For 9 crystals that contain oxygen, the minimum direct gaps were calculated at the r2SCAN level using Quantum ESPRESSO 7.5. The results are collected in the following table. These calculations start from structures relaxed with PBEsol. The mean atomic mass follows from the formula alone and is not computed.

| crystal | minimum direct gap (eV) | mean atomic mass (u) |
|---|---|---|
| Ag2O (Pn-3m) | 0.221 | 77 |
| La2MgTiO6 (P4/mmm) | 2.360 | 45 |
| LaYAl2O6 (I-42m) | 4.191 | 38 |
| SrTiO3 (Amm2) | 2.902 | 37 |
| KLiNb2O6 (R32) | 2.394 | 33 |
| LiNbO3 (R-3c) | 3.129 | 30 |
| TiO2 (rutile) | 2.374 | 27 |
| KClO3 (R3m) | 5.586 | 25 |
| MgTiO3 (R-3) | 4.220 | 24 |

Crystals with a higher mean atomic mass tend to have a smaller minimum direct gap. The trend does not hold for every pair. LaYAl2O6 has the higher mean atomic mass (38 u against 27 u), yet its minimum direct gap is larger than that of TiO2 (4.191 eV against 2.374 eV). The minimum direct gap is largest for KClO3 and smallest for Ag2O, at 5.586 eV and 0.221 eV respectively.